### Distance to the site's neighbours and change in volume per atom for a set of point defects in crystals that contain arsenic

Below are the distance to the site's neighbours and change in volume per atom for 13 point defects in crystals that contain arsenic, calculated with PBE as implemented in GPAW.

```
crystal,crystal structure,defect,mean distance to neighbours (Å),change in volume (%)
GaInSbAs,R3m,25% Sn,2.73,2.910
SnAs,rock salt,12.5% Sb,2.98,2.676
Li2Mg3As2S,P4/mmm,"Si-doped, cell of 32 atoms",2.76,0.162
AlGa5As6,R3,"S-doped, cell of 24 atoms",2.50,0.107
Ga3BiAs2,Cm,12.5% Ge,2.47,-0.048
In2SbAs,P-4m2,"Hg-doped, cell of 32 atoms",2.76,-0.215
Zr2As3P,Pm,25% Hf,2.82,-0.283
AlGaBAs3,P3m1,"Zn-doped, cell of 36 atoms",2.40,-0.700
Al5SbAs4,I-4,"Si-doped, cell of 40 atoms",2.45,-1.100
Na4AsBr,I4/mmm,"S-doped, cell of 24 atoms",2.86,-1.476
Al3Ga4As7,Cm,"Be-doped, cell of 28 atoms",2.30,-2.051
BaCuRuAs2,I-4m2,"Ca-doped, cell of 25 atoms",3.41,-2.309
Al3SbAs2,I-4m2,"S-doped, cell of 30 atoms",2.47,-2.610
```

The change in volume per atom does not follow the distance to the site's neighbours in any clear way in this set. Looking at the change in volume per atom, the extremes are GaInSbAs with 25% Sn at 2.910 % and S-doped Al3SbAs2 at -2.610 %.